Band gap and effective electron mass of crystals that contain hydrogen

Logged here are 8 crystals that contain hydrogen with their band gap and effective electron mass, computed at the LDA level using SIESTA 5.4.2. The geometries used here come from an earlier relaxation with PBEsol. Unlike the other columns, the mean atomic mass is not a computed quantity but follows from the formula.

```
crystal	band gap (eV)	electron mass (mₑ)	mean atomic mass (u)
Ca2MgBi2H4O10 (P-1)	1.321	0.50	36.13
Li3TlH8N4 (I-4)	1.586	1.24	18.08
CsPH2O4 (P2_1/m)	5.149	0.46	28.74
KLi3H8N4 (I-4)	2.062	0.54	7.75
LiH2N (I-4)	3.137	0.54	5.74
Li3AgH8N4 (I-4)	1.752	0.51	12.05
Ca2MgSb2H4O10 (P-1)	2.678	0.45	26.95
Ca2MgAs2H4O10 (P-1)	3.802	0.46	22.02
```

The largest effective electron mass in the table belongs to Li3TlH8N4 (1.24 mₑ), and the smallest to Ca2MgSb2H4O10 (0.45 mₑ). On the whole, crystals with a higher mean atomic mass have a smaller effective electron mass. The tendency is not without exceptions. It does not hold for Ca2MgBi2H4O10 against Ca2MgSb2H4O10: mean atomic mass 36.13 u against 26.95 u, but effective electron mass 0.50 mₑ against 0.45 mₑ, so the effective electron mass of Ca2MgBi2H4O10 is larger.